This table holds 15 crystals that contain indium. For each one it gives the longitudinal speed of sound and heat capacity at 300 K, as calculated with PBEsol in VASP.

```
crystal             longitudinal speed of sound (km/s)  isobaric heat capacity at 300 K (J/(K·mol of atoms))
InBSb2 (P-4m2)                                     4.0                                                  22.6
In3P2N (I-4m2)                                     4.9                                                  22.0
In2Cu3RhO6 (C2/m)                                  5.5                                                  19.7
Al2InP3 (Imm2)                                     6.4                                                  21.3
InTlS2 (R-3m)                                      3.6                                                  24.4
Y2ScInN4 (P4mm)                                    6.9                                                  20.9
AlGa2InAs4 (P-4m2)                                 4.8                                                  23.2
AlIn2N3 (P-3m1)                                    6.9                                                  20.5
In3SbAsP (Cm)                                      4.0                                                  23.6
In4Sb3As (P-43m)                                   3.6                                                  24.2
AlIn4As5 (I-4m2)                                   4.3                                                  23.5
InAlN2 (P3m1)                                      6.9                                                  17.9
ScInN2 (R3m)                                       6.2                                                  19.2
Na2In2SeS3 (Cm)                                    4.5                                                  24.2
GaInP2 (P3m1)                                      5.3                                                  22.4
```

Of the crystals here, 5 contain nitrogen. For them the mean longitudinal speed of sound is 6.4 km/s, against 4.6 km/s for the others. As a rule, the longitudinal speed of sound is lower where the heat capacity at 300 K is higher. The rule does not always hold. ScInN2 and Y2ScInN4 are a counterexample. With 20.9 J/(K·mol of atoms) against 19.2 J/(K·mol of atoms), Y2ScInN4 has the higher heat capacity at 300 K. But its longitudinal speed of sound is higher: 6.9 km/s, against 6.2 km/s for ScInN2.